## Gap between filled and empty levels and defect formation energy of carbon interstitials

The table below lists the gap between filled and empty levels and defect formation energy of 8 carbon interstitials, all calculated with r2SCAN in VASP 6.6.1.

\begin{tabular}{lrrrr}
\hline
crystal & crystal structure & defect & gap between filled and empty levels (eV) & defect formation energy (eV) \\
\hline
C & diamond & C interstitial, cell of 55 atoms & 1.2 & 12.284 \\
SiC & P6\_3mc & C interstitial, cell of 73 atoms & 0.6 & 7.313 \\
Si5SnC6 & C2 & C interstitial, cell of 37 atoms & 0.1 & 5.698 \\
NiCO3 & R-3c & C interstitial, cell of 41 atoms & 0.3 & 5.556 \\
Cr4AlCuSe8 & F-43m & C interstitial, cell of 29 atoms & 0.4 & 4.447 \\
InN & wurtzite & C interstitial, cell of 37 atoms & 0.0 & 4.298 \\
CaH2CClO3 & C2/m & C interstitial, cell of 33 atoms & 2.1 & 4.258 \\
KCuH3 & I4/mcm & C interstitial, cell of 31 atoms & 0.4 & 1.385 \\
\hline
\end{tabular}

The defect formation energy and the gap between filled and empty levels do not appear to be related in any clear way for these crystals. Compare the C interstitial in InN and the C interstitial in CaH2CClO3: their defect formation energy is almost the same (4.298 eV and 4.258 eV), but their gap between filled and empty levels clearly differs, 0.0 eV against 2.1 eV. A mean defect formation energy of 7.022 eV is found for the 5 crystals that contain carbon, against 3.377 eV for all the others.